Below are density, Fermi velocity and mean nearest-neighbour distance of 6 crystals that contain copper. None of the values is measured. They were computed in VASP 6.6.1 with optB86b-vdW. Mean atomic mass is derived from the formula. It is not an output of the calculations.

```
crystal           density (g/cm³)  mean Fermi velocity (×10⁵ m/s)  mean atomic mass (u)  mean nearest-neighbour distance (Å)
AlCu (CsCl type)            5.703                             8.6                    45                               2.5774
CdCuO2 (R3m)                6.258                             1.9                    52                               2.0206
AlNiCu2 (P4/mmm)            7.475                             5.7                    53                               2.5156
Cu3Ag (I4/mmm)              9.455                            11.0                    75                               2.6456
CuPtSeO (R3m)              10.182                             3.8                    88                               2.0892
AlCoCuW (P4mm)             10.855                             3.5                    83                               2.4723
```

At the top of the mean nearest-neighbour distance range is Cu3Ag, with 2.6456 Å. At the bottom is CdCuO2, with 2.0206 Å. The trend is positive. A larger mean nearest-neighbour distance usually comes with a higher Fermi velocity. AlCoCuW and CuPtSeO form an exception. AlCoCuW has a larger mean nearest-neighbour distance (2.4723 Å against 2.0892 Å). Its Fermi velocity is lower all the same (3.5 ×10⁵ m/s against 3.8 ×10⁵ m/s).